**Calculated work function and density of states near the Fermi level of films with (100) faces**

Here 9 films with (100) faces are compared by their work function and density of states near the Fermi level, each value calculated with BLYP as implemented in SIESTA. All geometries come from an earlier relaxation with r2SCAN.

| crystal | crystal structure | film | work function (eV) | DOS within 0.2 eV of the Fermi level (states/eV per atom) |
|---|---|---|---|---|
| Sr2Cu3O5(100) | Cmmm | 5.8 Å | 3.462 | 0.39 |
| TiNbO4(100) | I-4m2 | 3.9 Å | 3.670 | 0.46 |
| Sc2AlSi2(100) | P4/mbm | 19.6 Å | 2.830 | 0.47 |
| La4InTe3(100) | I4/mmm | 16.0 Å | 2.464 | 0.49 |
| BaSi(100) | Cmcm | 9.9 Å | 0.792 | 0.70 |
| Ti5MoN6(100) | C2/m | 4.5 Å | 2.797 | 0.74 |
| TaPd8(100) | I4/mmm | 16.5 Å | 4.307 | 0.83 |
| Sr2AlO4(100) | I4/mmm | 9.4 Å | 4.432 | 0.93 |
| Ta2Ni3(100) | P4/nmm | 6.3 Å | 3.446 | 1.10 |

No clear connection between density of states near the Fermi level and work function can be read from these values. The density of states near the Fermi level ranges from 0.39 states/eV per atom for Sr2Cu3O5(100) up to 1.10 states/eV per atom for Ta2Ni3(100).